### Table of band gaps for crystals of space group P-4m2

Here are 15 crystals of space group P-4m2. The columns show band gaps. These are calculated values. The method is WC, and the program is FLEUR MaX-R8.1. The geometries were not relaxed in this step. They had been relaxed with PBEsol before. The atomic mass column needs no calculation. The formula fixes it.

| crystal | band gap (eV) | mean atomic mass (u) |
|---|---|---|
| HfAlTlAs2 | 0.000 | 111.94 |
| Co3Ni3CuPt | 0.000 | 76.44 |
| Cu7Ag2Au3 | 0.000 | 104.29 |
| Co3Ni3PtW | 0.000 | 91.47 |
| GePb2C | 0.000 | 124.76 |
| NbCo3Cu3Os | 0.000 | 81.32 |
| Mg2AgAuSb2 | 0.000 | 99.50 |
| B2BiAs | 0.248 | 76.38 |
| GaBAs2 | 0.324 | 57.59 |
| TiSiC2 | 0.372 | 24.99 |
| AlBP2 | 0.525 | 24.93 |
| AlBAs2 | 0.570 | 46.91 |
| Cu2ICl | 0.680 | 72.36 |
| MgZnTe2 | 1.515 | 86.22 |
| AlBN2 | 2.971 | 16.45 |

Here the band gap goes up and down: AlBN2 2.971 eV, AlBP2 0.525 eV, AlBAs2 0.570 eV. The only change is one element, going down its group. There is an inverse trend here. Where the mean atomic mass is higher, the band gap is mostly smaller. MgZnTe2 and GaBAs2 break this trend. MgZnTe2 has the higher mean atomic mass of the two, 86.22 u against 57.59 u. Yet its band gap is larger: 1.515 eV against 0.324 eV.